The table lists 8 crystals of space group C2/m together with their density and effective electron mass, as calculated with r2SCAN+D3(BJ) in VASP. The mean atomic mass in the table follows from the formula alone, so no calculation was needed for it.

```
crystal  mean atomic mass (u)  density (g/cm³)  electron mass (mₑ)
Bi2S3                  102.83            6.615                 0.3
TiSn2S6                 53.07            4.032                 1.1
ZrSeS                   67.42            4.627                 0.6
NbS2Cl2                 45.59            3.526                 1.9
GeP                     51.80            4.094                 0.4
AsPTe3                  97.74            5.814                 0.1
BiI                    167.94            6.821                 0.2
GaInS2                  62.17            4.322                 0.2
```

Where the density is higher, the mean atomic mass is usually higher too. GeP and TiSn2S6 go against this. The density of GeP is higher (4.094 g/cm³ versus 4.032 g/cm³), but its mean atomic mass, 51.80 u, is lower than the 53.07 u of TiSn2S6. Throughout, density means mean atomic mass over volume per atom. In units of u and Å³ this ratio is converted to g/cm³ with a factor of 1.6605. None of the other crystals reaches the density of BiI, which is 6.821 g/cm³, and none goes below that of NbS2Cl2, which is 3.526 g/cm³.